13 crystals that contain platinum, each with its mean nearest-neighbour distance and density. The numbers come from my MACE-MPA-0 calculations in MACE.

```
crystal            structure  mean nearest-neighbour distance (Å)  density (g/cm³)
VCrPt4                  C2/m                                2.698            16.61
LaGa2Pt3              P6/mmm                                2.708            12.85
CuAuPtSn               F-43m                                2.812            13.93
CdPt3O6                 Cmmm                                2.052            10.81
Ni3Pt             Cu3Au type                                2.585            12.62
CoPt4Ru2Si2Ge2          P3m1                                2.489            12.25
AuPt                    Cmme                                2.798            19.13
Ga2Pd5Pt              I4/mmm                                2.788            11.74
Al3Cu3AgPt5             P2/m                                2.639            13.13
Pt3Ge                   C2/m                                2.538            17.55
Al8Cu2AgPt              C222                                2.597             5.59
YPtSn           half-Heusler                                2.904             8.87
Fe2Ni5Pt                Cmmm                                2.514            10.50
```

The mean nearest-neighbour distance ranges from 2.052 Å for CdPt3O6 to 2.904 Å for YPtSn. The density does not track the mean nearest-neighbour distance here, as far as I can see.